# The minimum direct gap, effective electron mass and effective hole mass of crystals of three elements from calculation

We start with 9 crystals of three elements. Their minimum direct gap, effective electron mass and effective hole mass were calculated with WC in FLEUR, and the table shows the results. The structures themselves come from an earlier relaxation with PBEsol, not from the method used for the properties. The mean atomic mass was not obtained from the calculations but simply worked out from each formula.

| crystal | structure | minimum direct gap (eV) | electron mass (mₑ) | mean atomic mass (u) | hole mass (mₑ) |
|---|---|---|---|---|---|
| AlBN2 | P3m1 | 4.99 | 0.5 | 16 | 0.83 |
| LaLuO3 | P3m1 | 4.30 | 1.1 | 72 | 1.15 |
| YScN2 | P3m1 | 1.86 | 0.7 | 40 | 0.44 |
| NaLi2Sb | Heusler | 1.75 | 0.3 | 40 | 0.24 |
| HfPdSi | half-Heusler | 1.43 | 0.6 | 104 | 0.54 |
| CaBe2As2 | P-3m1 | 1.35 | 0.4 | 42 | 0.22 |
| CuAg3S2 | Ibam | 1.31 | 0.2 | 75 | 1.01 |
| CaPbSe2 | R-3m | 1.26 | 0.2 | 101 | 0.27 |
| AlBP2 | P3m1 | 1.22 | 0.3 | 25 | 0.41 |

Of all the crystals in the table, AlBN2 has the largest minimum direct gap, at 4.99 eV, and AlBP2 the smallest minimum direct gap, at 1.22 eV. The effective electron mass follows the minimum direct gap fairly well here. In most pairs of crystals, the one with the larger minimum direct gap also has the larger effective electron mass.

Look at AlBN2 and YScN2 to see that the rule is not strict: AlBN2 has a larger minimum direct gap (4.99 eV against 1.86 eV), but a smaller effective electron mass (0.5 mₑ against 0.7 mₑ). CuAg3S2 and AlBP2 likewise do not follow this pattern. With 1.31 eV, CuAg3S2 has a larger minimum direct gap than AlBP2, which has 1.22 eV, but the effective electron mass of CuAg3S2 (0.2 mₑ) is smaller than that of AlBP2 (0.3 mₑ).